For 6 crystals that contain tungsten, the maximum atomic spin moment, Debye temperature and shear modulus were calculated with the unnamed plane-wave code at the PBEsol level. The results are given in the table.

| crystal | max. spin moment of an atom (μB) | elastic Debye temperature (K) | shear modulus (GPa) |
|---|---|---|---|
| Ti2CoW (P4/mmm) | 0.00 | 362.3 | 68.2 |
| SrMnWO6 (P312) | 2.52 | 397.4 | 47.1 |
| Co4W (I4/m) | 0.94 | 470.5 | 125.0 |
| Ir3WO8 (Immm) | 0.33 | 419.2 | 87.1 |
| Lu2WMoO8 (Immm) | 0.88 | 438.4 | 78.2 |
| Nb2VWO8 (Cmm2) | 1.23 | 596.6 | 109.4 |

The highest shear modulus in the table is found for Co4W (125.0 GPa), and the lowest for SrMnWO6 (47.1 GPa). A higher Debye temperature is, in most cases, accompanied by a higher shear modulus. SrMnWO6 goes against this: its Debye temperature is higher than that of Ti2CoW (397.4 K against 362.3 K), yet its shear modulus is lower (47.1 GPa against 68.2 GPa).